The table lists the mean nearest-neighbour distance, work function and density of states near the Fermi level of 8 films with (100) faces, calculated with PBEsol in VASP.

| crystal | crystal structure | film | mean nearest-neighbour distance (Å) | work function (eV) | DOS within 0.2 eV of the Fermi level (states/eV per atom) |
|---|---|---|---|---|---|
| Zr2InCo2(100) | P4/mbm | 3.5 Å | 2.42 | 3.32 | 0.8 |
| Ti2Ga3Ge3(100) | – | 8 Å, Ge at the surface | 2.65 | 4.31 | 0.5 |
| InPd2Sb(100) | Pmn2_1 | 3.9 Å | 2.63 | 4.33 | 0.7 |
| TaSiAs(100) | P4/nmm | 7.0 Å | 2.56 | 4.58 | 0.6 |
| VNi2(100) | Immm | 3.7 Å | 2.35 | 4.60 | 1.5 |
| PdIrGe(100) | P4/nmm | 5.7 Å | 2.46 | 4.97 | 0.8 |
| Ni3Ru(100) | Pmmn | 4.1 Å | 2.41 | 5.25 | 1.8 |
| Ni2Ir3(100) | C2/m | 3.8 Å | 2.51 | 5.38 | 1.8 |

With 2.65 Å, Ti2Ga3Ge3(100) has the largest mean nearest-neighbour distance in the table, while VNi2(100) has the smallest, 2.35 Å. For most crystals in the table, a larger mean nearest-neighbour distance corresponds to a lower density of states near the Fermi level. One exception is Ni2Ir3(100). Its mean nearest-neighbour distance is larger than that of Zr2InCo2(100) (2.51 Å against 2.42 Å), but its density of states near the Fermi level, 1.8 states/eV per atom, is higher than that of Zr2InCo2(100), 0.8 states/eV per atom. For Zr2InCo2(100) and Ni3Ru(100), the mean nearest-neighbour distance is nearly the same (2.42 Å, 2.41 Å), whereas the density of states near the Fermi level is 0.8 states/eV per atom for Zr2InCo2(100) and 1.8 states/eV per atom for Ni3Ru(100).